**A survey of maximum shift of a host atom, defect formation energy and outward shift of the neighbours in oxygen vacancies**

The table summarizes r2SCAN results from the unnamed code for the maximum shift of a host atom, defect formation energy and outward shift of the neighbours of 7 oxygen vacancies.

| crystal | crystal structure | defect | max. shift of a host atom (Å) | defect formation energy (eV) | mean outward shift of neighbours (Å) |
|---|---|---|---|---|---|
| Ba2SrTi3O9 | Pm | O vacancy (site 1 of 9), cell of 29 atoms | 0.23 | 5.88 | 0.1 |
| ZnO | wurtzite | O vacancy, cell of 35 atoms | 0.23 | 0.89 | −0.2 |
| Ti2NbWO8 | Pm | O vacancy (site 4 of 8), cell of 23 atoms | 0.23 | 5.70 | 0.0 |
| MgZnSn2O6 | R3 | O vacancy (site 1 of 2), cell of 39 atoms | 0.25 | 4.28 | 0.0 |
| Mg5Zn2O7 | C2/m | O vacancy (next to 3 Mg and 3 Zn), cell of 55 atoms | 0.41 | 5.71 | −0.1 |
| Ti2SnPb3O9 | Cm | O vacancy (site 2 of 6), cell of 44 atoms | 0.47 | 3.60 | −0.2 |
| Ti2ZnCdO6 | R3 | O vacancy (3-fold site), cell of 39 atoms | 0.63 | 5.15 | −0.1 |

- Of all entries, the O vacancy in Ba2SrTi3O9 shows the highest defect formation energy, 5.88 eV, and the O vacancy in ZnO the lowest, 0.89 eV.
- The defect formation energy and the outward shift of the neighbours tend to rise together, with a higher defect formation energy generally accompanied by a larger outward shift of the neighbours.
- The O vacancy in Mg5Zn2O7 does not fit this tendency: its defect formation energy is higher than that of the O vacancy in MgZnSn2O6 (5.71 eV against 4.28 eV), yet its outward shift of the neighbours is smaller (−0.1 Å against 0.0 Å).

Each defect is treated as neutral, and its energy is for atoms exchanged with the pure elements.